**Computed defect formation energy and density of states near the Fermi level of silicon vacancies**

The table below lists 10 silicon vacancies together with their defect formation energy and density of states near the Fermi level, all of which were calculated with LDA in VASP.

```
crystal   crystal structure                                                                                 defect  defect formation energy (eV)  DOS within 0.4 eV of the Fermi level (states/eV per atom)
Co3NiSi8              Pm-3m                                                           Si vacancy, cell of 23 atoms                          2.75                                                      0.365
Ta5Si3               I4/mcm                                            Si vacancy (10-fold site), cell of 31 atoms                          4.49                                                      0.371
Co2NiSi6              P-3m1                                            Si vacancy (next to 4 Co), cell of 35 atoms                          2.82                                                      0.294
LaNiSi               I4_1md                                                           Si vacancy, cell of 29 atoms                          2.61                                                      0.811
Si4GeC                 Imm2                                             Si vacancy (site 4 of 4), cell of 29 atoms                          1.91                                                      0.181
Si2GeC                  R3m                                             Si vacancy (4-fold site), cell of 27 atoms                         −2.14                                                      0.155
PdPtSi2              Pmn2_1    Si vacancy (site 2 of 2), +1.6% biaxial strain in the (001) plane, cell of 31 atoms                          1.37                                                      0.240
NbPt2Si3             Pmc2_1                             Si vacancy (next to 2 Nb, 4 Pt and 2 Si), cell of 23 atoms                          3.40                                                      0.428
Si2Ge5C                P3m1  Si vacancy (next to 4 Ge), −0.5% biaxial strain in the (0001) plane, cell of 31 atoms                          1.64                                                      0.210
WMoSi3Ge               P4mm                        Si vacancy (next to 1 Ge, 1 Mo, 4 Si and 4 W), cell of 23 atoms                          2.94                                                      0.337
```

The Si vacancy in Ta5Si3 stands out with a defect formation energy of 4.49 eV, the highest in the table, while the defect formation energy of the Si vacancy in Si2GeC, at −2.14 eV, is the lowest. A general trend links the two properties, in that a higher density of states near the Fermi level usually comes with a higher defect formation energy. The Si vacancy in LaNiSi and the Si vacancy in WMoSi3Ge run against this tendency. The Si vacancy in LaNiSi has the higher density of states near the Fermi level (0.811 states/eV per atom against 0.337 states/eV per atom), while its defect formation energy of 2.61 eV is lower than the 2.94 eV of the Si vacancy in WMoSi3Ge. Grouping the table in two, the 3 crystals that contain carbon reach a mean defect formation energy of 0.47 eV, and the other crystals one of 2.91 eV. The defect energies refer to neutral defects, with atoms exchanged with the pure elements.